Using PBE+D4 as implemented in the unnamed code, the band gap and mean nearest-neighbour distance of 6 crystals that contain arsenic were calculated. The results are shown below.

```
crystal	structure	band gap (eV)	mean nearest-neighbour distance (Å)
Al2AsP	P-4m2	1.4	2.40
Ga2AsP	P-4m2	1.1	2.39
Ba2Al4AsP3	P2_1	1.0	2.57
As2SeS2	Cm	0.7	2.43
As2Se3	C2/m	0.5	2.53
Al2AsN	P3m1	0.0	2.24
```

The band gap is largest for Al2AsP and smallest for Al2AsN, with values of 1.4 eV and 0.0 eV. For the crystals listed, the mean nearest-neighbour distance and the band gap appear to be unrelated in any clear way. For the 3 crystals in the table that contain phosphorus, the mean band gap comes to 1.2 eV. The remaining crystals have a mean of 0.4 eV.